**Calculated band gap and formation energy of crystals of space group P-43m**

This table contains 15 crystals of space group P-43m. Their band gap and formation energy were not taken from experiment but calculated with PBEsol in VASP 6.6.1. Unlike the other columns, the mean atomic mass is determined by the composition alone and does not come from the calculations.

```
crystal	band gap (eV)	formation energy (eV/atom)	mean atomic mass (u)
AlP3N4	0.000	0.4674	22
InB3Sb4	0.000	0.5264	79
TiInF4	0.000	-2.5160	40
GaB3Sb4	0.000	0.3824	74
Si3P4	0.167	-0.1317	30
Cs4SnTe4	1.244	-0.8139	129
Ga3InP4	1.169	-0.3344	56
AlB3Sb4	0.000	0.4267	68
Ge7Sn	0.000	0.0293	78
Na2Cd3Te4	0.902	-0.4940	99
Na7LiS4	2.537	-1.0809	25
Ge4Sn3C	0.000	0.4032	82
Cs4TiSe4	2.148	-1.2088	99
Zr3TiPd4Sn4	0.495	-0.7799	102
In3BP4	0.449	-0.0604	60
```

- In general, a larger band gap goes with a lower formation energy in this table, although the relation does not hold for every pair.
- One deviation is found for Ga3InP4 and TiInF4. The band gap is 1.169 eV for Ga3InP4 and 0.000 eV for TiInF4, while the formation energy is −0.3344 eV/atom and −2.5160 eV/atom, so the formation energy of Ga3InP4 is higher despite its larger band gap.
- No monotonic trend of the formation energy is found along the series AlB3Sb4 0.4267 eV/atom, GaB3Sb4 0.3824 eV/atom, InB3Sb4 0.5264 eV/atom, although only a single element is replaced by the next one down its group.